## Mean nearest-neighbour distance, density and formation energy for a set of crystals that contain niobium

The values in the table come from PBE calculations in VASP and give the mean nearest-neighbour distance, density and formation energy of 12 crystals that contain niobium. The column for mean atomic mass comes from the formula alone and not from the calculations. PBE usually gives volumes slightly larger than measured, and so densities slightly too low.

| crystal | structure | mean atomic mass (u) | mean nearest-neighbour distance (Å) | density (g/cm³) | formation energy (eV/atom) |
|---|---|---|---|---|---|
| Ta3NbAl4 | Pmmm | 93.0 | 2.83 | 9.19 | -0.2458 |
| Nb4WSi | P4/mcc | 97.3 | 2.64 | 9.18 | -0.0583 |
| Nb6AuIr | Pm-3 | 118.3 | 2.63 | 11.23 | -0.2804 |
| Ti2TaNbSi8 | Pmm2 | 49.5 | 2.52 | 5.59 | -0.4496 |
| Hf3Nb5C8 | Amm2 | 68.5 | 2.25 | 9.72 | -0.7735 |
| Zr2NbO6 | I4/mmm | 41.3 | 2.20 | 6.23 | -3.0212 |
| TiNb2N3 | P2/m | 45.9 | 2.17 | 7.33 | -1.2506 |
| Ta5NbN3 | Cm | 115.5 | 2.16 | 14.21 | -0.9275 |
| ZrHf2NbO8 | P2 | 55.8 | 2.06 | 6.58 | -3.2304 |
| Nb3WO8 | Pmmm | 49.2 | 2.02 | 6.92 | -2.3628 |
| NbInO4 | P2/c | 45.3 | 1.97 | 6.03 | -2.2670 |
| NbAlO4 | C2/m | 30.6 | 1.87 | 4.23 | -2.8742 |

Nb4WSi has the highest formation energy in the table, -0.0583 eV/atom, and ZrHf2NbO8 has the lowest, -3.2304 eV/atom. In most cases, a crystal with a larger mean nearest-neighbour distance also has a higher formation energy. Zr2NbO6 and NbInO4 go against this tendency: Zr2NbO6 has the larger mean nearest-neighbour distance (2.20 Å against 1.97 Å), yet its formation energy is lower (-3.0212 eV/atom against -2.2670 eV/atom).